For 8 indium-doped crystals that contain nitrogen, distance to the site's neighbours and change in volume per atom were computed at the PET-MAD-S 1.6 level with UPET, as listed below.

<table>
<tr><th>crystal</th><th>crystal structure</th><th>defect</th><th>mean distance to neighbours (Å)</th><th>change in volume (%)</th></tr>
<tr><td>YSc5N6</td><td>P2/m</td><td>In-doped, cell of 24 atoms</td><td>2.3035</td><td>1.27</td></tr>
<tr><td>Nb2MoCN2</td><td>P-6m2</td><td>In-doped, cell of 24 atoms</td><td>2.2883</td><td>1.74</td></tr>
<tr><td>Al3GaP2N2</td><td>P3m1</td><td>In-doped, cell of 32 atoms</td><td>2.2047</td><td>1.96</td></tr>
<tr><td>AlGa3PN3</td><td>P3m1</td><td>In-doped, cell of 32 atoms</td><td>2.1530</td><td>2.13</td></tr>
<tr><td>AlN</td><td>wurtzite</td><td>In-doped, cell of 36 atoms</td><td>2.0973</td><td>2.54</td></tr>
<tr><td>Li4ZnH3N3</td><td>Imm2</td><td>In-doped, cell of 44 atoms</td><td>2.1688</td><td>3.12</td></tr>
<tr><td>Si3Ge3N8</td><td>Pm</td><td>In-doped, cell of 28 atoms</td><td>2.0179</td><td>3.67</td></tr>
<tr><td>BN</td><td>wurtzite</td><td>In-doped, cell of 72 atoms</td><td>1.9301</td><td>3.86</td></tr>
</table>

Crystals with a larger distance to the site's neighbours mostly have a smaller change in volume per atom. Counterexample: In-doped Li4ZnH3N3, distance to the site's neighbours 2.1688 Å, change in volume per atom 3.12 %, against In-doped AlGa3PN3, distance to the site's neighbours 2.1530 Å, change in volume per atom 2.13 %. The distance to the site's neighbours is larger for In-doped Li4ZnH3N3, the change in volume per atom larger.